For 9 crystals of space group Pm that contain germanium we calculated the band gaps with optB88-vdW, running SIESTA, and the results are summarised below. Before the calculations, the structures were relaxed using PBEsol. The mean atomic mass follows from the formula alone and needs no calculation.

| crystal | mean atomic mass (u) | band gap (eV) |
|---|---|---|
| NiPtIr2Ge4 | 116 | 0.0 |
| Ni2Pt2Si3Ge | 83 | 0.0 |
| Co3Pd3Si2Ge | 69 | 0.0 |
| Ge3SnS4 | 58 | 0.1 |
| Si10GeSn | 39 | 0.3 |
| Ge3SnTe4 | 106 | 0.3 |
| Si5Ge | 36 | 0.5 |
| Si2GeSn3N8 | 43 | 1.2 |
| Si2GeN4 | 26 | 3.9 |

The band gap generally runs against the mean atomic mass: where one is higher, the other is usually smaller. Compare Ge3SnTe4 and Co3Pd3Si2Ge: 106 u against 69 u for the mean atomic mass, but 0.3 eV against 0.0 eV for the band gap, so the band gap of Ge3SnTe4 is larger despite its higher mean atomic mass. Some of these crystals exist only on paper, and calculations of this sort do not show which of them can be made.